## Progress table: gap between filled and empty levels, outward shift of the neighbours, defect formation energy and maximum shift of a host atom of point defects in crystals that contain tellurium

Below are the gap between filled and empty levels, outward shift of the neighbours, defect formation energy and maximum shift of a host atom for 9 point defects in crystals that contain tellurium. I obtained every value from PBEsol calculations run in VASP.

```
crystal      crystal structure                                                                         defect  gap between filled and empty levels (eV)  mean outward shift of neighbours (Å)  defect formation energy (eV)  max. shift of a host atom (Å)
Zn6Te5Se                  P3m1                                     Te vacancy (site 4 of 5), cell of 35 atoms                                      0.69                                  -0.4                           3.1                           0.83
Mg2ZnCd2Te5                 Cm                     Te vacancy (next to 1 Cd, 2 Mg and 1 Zn), cell of 29 atoms                                      1.57                                  -0.3                           2.8                           1.14
GeTe                       R3m  Ge-on-Te antisite, −1.5% biaxial strain in the (0001) plane, cell of 32 atoms                                      0.00                                  -0.2                           1.0                           0.32
Sb4Te4SeS                    –                              Te vacancy (site 1 of 4), sheet, cell of 19 atoms                                      0.14                                  -0.2                           1.7                           0.54
ZnCdTeSe                  P3m1                                                   Te vacancy, cell of 35 atoms                                      1.01                                  -0.1                           2.9                           1.18
Cd2TeSe                   P3m1                                            Se-on-Te antisite, cell of 36 atoms                                      0.18                                  -0.1                          -0.4                           0.14
Zn5HgTe6                  P3m1                              Zn-on-Te antisite (site 3 of 6), cell of 36 atoms                                      0.00                                  -0.1                           3.3                           0.11
BiSbTe2Se                   P1                              Bi-on-Se antisite (3-fold site), cell of 30 atoms                                      0.00                                   0.0                           0.9                           0.17
Sr3Te2Se                 P-6m2                                                   Se vacancy, cell of 23 atoms                                      0.00                                   0.0                           4.6                           0.04
```

As far as I can see, the gap between filled and empty levels tends to follow the maximum shift of a host atom: where the maximum shift of a host atom is larger, the gap between filled and empty levels is usually larger too. The trend does not hold for the Ge-on-Te antisite in GeTe and the Se-on-Te antisite in Cd2TeSe. Although the maximum shift of a host atom of the Ge-on-Te antisite in GeTe is larger (0.32 Å compared with 0.14 Å), its gap between filled and empty levels of 0.00 eV is smaller than the 0.18 eV of the Se-on-Te antisite in Cd2TeSe. For the 3 entries that contain cadmium, I get a mean gap between filled and empty levels of 0.92 eV. The other crystals give a mean of 0.14 eV.